## Table of work function, mean nearest-neighbour distance and surface energy for films with (10-10) faces

The table lists the work function, mean nearest-neighbour distance and surface energy of 9 films with (10-10) faces, calculated with PBE in SIESTA.

| crystal | crystal structure | film | work function (eV) | mean nearest-neighbour distance (Å) | surface energy (J/m²) |
|---|---|---|---|---|---|
| ZrN(10-10) | NiAs type | 11.0 Å | 2.6 | 2.2585 | 2.2 |
| NiRu(10-10) | R-3m | 3.8 Å | 4.3 | 2.4796 | 2.8 |
| CuPt(10-10) | R-3m | 4.7 Å | 5.2 | 2.5596 | 2.0 |
| Zn(10-10) | hcp | 13.8 Å | 3.4 | 2.6369 | 1.1 |
| PtRh(10-10) | R-3m | 6.3 Å | 5.1 | 2.6698 | 2.2 |
| ZnAl2(10-10) | CdI2 type | 14.5 Å | 4.0 | 2.7288 | 0.9 |
| PdSb(10-10) | NiAs type | 14.3 Å | 4.5 | 2.7547 | 0.7 |
| LiAuSn(10-10) | P6_3/mmc | 12.3 Å | 4.5 | 2.8328 | 1.0 |
| AuSn(10-10) | NiAs type | 11.5 Å | 4.2 | 2.8500 | 0.7 |

Crystals with a larger mean nearest-neighbour distance mostly have a lower surface energy. Compare PtRh(10-10) with CuPt(10-10): the mean nearest-neighbour distance is 2.6698 Å and 2.5596 Å respectively, so PtRh(10-10) has the larger mean nearest-neighbour distance, yet its surface energy is higher (2.2 J/m² against 2.0 J/m²).